# Change in volume per atom and distance to the site's neighbours in hafnium-doped crystals that contain oxygen

Here we look at 12 hafnium-doped crystals that contain oxygen. The table shows their change in volume per atom and distance to the site's neighbours. We calculated these values with SevenNet-l3i5, using SevenNet.

```
crystal    crystal structure                                                               defect  change in volume (%)  mean distance to neighbours (Å)
LaAlO3                  R-3c                                           Hf-doped, cell of 40 atoms                 −1.10                           2.6209
KLaTi2O6              P4/mmm                                           Hf-doped, cell of 40 atoms                 −1.59                           2.5968
La3ScO6                   R3                                           Hf-doped, cell of 30 atoms                 −0.88                           2.1439
Ba2Zr7O16                R-3                                           Hf-doped, cell of 25 atoms                 −0.54                           2.1110
ZnWO4                   P2/c                                           Hf-doped, cell of 24 atoms                  1.25                           2.1059
LaLuY2O6                P3m1                                           Hf-doped, cell of 30 atoms                 −1.48                           2.0965
LiTiO2              I4_1/amd                                           Hf-doped, cell of 32 atoms                  2.91                           2.0863
Li2TaNbO6                 R3                                           Hf-doped, cell of 40 atoms                  0.88                           2.0827
Zr3TiO8                I-42m                                           Hf-doped, cell of 48 atoms                 −0.27                           2.0455
ZrO2                    Pnma                                           Hf-doped, cell of 24 atoms                 −0.66                           2.0356
Na3VO4                 I-42m  Hf-doped, +2.4% biaxial strain in the (001) plane, cell of 32 atoms                  2.41                           1.9610
TiSi2O6                 C222                                           Hf-doped, cell of 36 atoms                  1.64                           1.9386
```

- There is a tendency in the table. Crystals with a larger change in volume per atom generally show a smaller distance to the site's neighbours. It holds for most crystals, but not necessarily for all.
- Here is one exception. The change in volume per atom of Hf-doped ZnWO4 is 1.25 %, and that of Hf-doped ZrO2 is −0.66 %. So Hf-doped ZnWO4 has the larger change in volume per atom. But the distance to the site's neighbours of Hf-doped ZnWO4 is larger: 2.1059 Å, compared with 2.0356 Å for Hf-doped ZrO2.
- The change in volume per atom is largest for Hf-doped LiTiO2. Its value is 2.91 %. The change in volume per atom is smallest for Hf-doped KLaTi2O6. Its value is −1.59 %.
- Now split the table into two groups. 4 crystals contain lanthanum. Their mean change in volume per atom is −1.26 %. The remaining crystals have a mean change in volume per atom of 0.95 %.